Calculated formation energy, mean nearest-neighbour distance and density of crystals of space group P3m1

We calculated the formation energy, mean nearest-neighbour distance and density of 9 crystals of space group P3m1 with MACE-MPA-0, using MACE, and collected the results in this table. No calculation is needed for the mean atomic mass, since the formula fixes it.

```
crystal     formation energy (eV/atom)  mean atomic mass (u)  mean nearest-neighbour distance (Å)  density (g/cm³)
TiTa2Co8W                      -0.1847                  88.8                                2.482           11.787
CrCoAsP                        -0.3281                  54.2                                2.321            6.749
Ga6Sb2As3P                     -0.0372                  76.5                                2.649            6.247
Zn5HgSe3S3                     -0.6406                  71.7                                2.428            5.161
GaIn5As5P                      -0.2374                  87.5                                2.621            5.129
Zn3GeO4                        -1.3732                  41.6                                2.011            5.104
AlGa2InSb4                     -0.1451                  96.0                                2.704            5.096
BaZrS3                         -1.5243                  64.9                                2.693            4.185
Al5GaAs3N3                     -0.6353                  39.3                                2.081            4.070
```

The formation energy ranges from -1.5243 eV/atom for BaZrS3 up to -0.0372 eV/atom for Ga6Sb2As3P. There is a general tendency here: the formation energy is mostly higher where the mean atomic mass is higher.

BaZrS3 doesn't follow this tendency: its mean atomic mass is higher than that of Al5GaAs3N3 (64.9 u against 39.3 u), yet its formation energy is lower (-1.5243 eV/atom against -0.6353 eV/atom). The 3 crystals that contain phosphorus have a mean formation energy of -0.2009 eV/atom, the others one of -0.7505 eV/atom. Whether every one of these crystals can be made is not something these calculations show. A few exist only on paper.